# Films that contain nitrogen: mean nearest-neighbour distance and surface energy

The table lists 15 films that contain nitrogen with their mean nearest-neighbour distance and surface energy. Every value comes from my PET-OMAD-S+D3(BJ) calculations in UPET.

```
crystal,crystal structure,film,mean nearest-neighbour distance (Å),surface energy (J/m²)
YN(001),rock salt,12.3 Å,2.3520,1.66
Sc2AlInN4(11-20),P3m1,3.5 Å,1.9390,1.77
GaN(110),zinc blende,4.8 Å,1.8726,2.35
ZnGeN2(010),P2_1/c,9.6 Å,1.8536,1.73
Sc3InN4(010),C2/m,4.8 Å,2.1485,3.28
InN(110),zinc blende,5.3 Å,2.0849,1.84
Sn3N4(0001),P6_3/m,5.2 Å,1.9967,1.95
Al2PN(11-20),P3m1,3.5 Å,1.9143,0.82
YScInN3(11-20),P3m1,8.4 Å,2.1818,2.75
Al3AsPN(11-20),P3m1,7.3 Å,2.1030,0.74
Lu2Sc3N5(010),Immm,9.2 Å,2.2047,1.83
ZnCN2(110),I-42d,9.3 Å,1.3940,0.49
AlN(110),zinc blende,7.8 Å,1.8380,2.85
ScAlIn2N4(010),Cm,3.4 Å,1.9035,1.67
GaBPN(11-20),R3m,4.8 Å,1.6837,1.87
```

Of all the crystals here, YN(001) has the largest mean nearest-neighbour distance, 2.3520 Å, and ZnCN2(110) the smallest mean nearest-neighbour distance, 1.3940 Å. There is no pattern I can make out linking mean nearest-neighbour distance to surface energy for these crystals. ZnGeN2(010) and AlN(110) have nearly the same mean nearest-neighbour distance (1.8536 Å and 1.8380 Å), but their surface energies differ clearly: 1.73 J/m² and 2.85 J/m².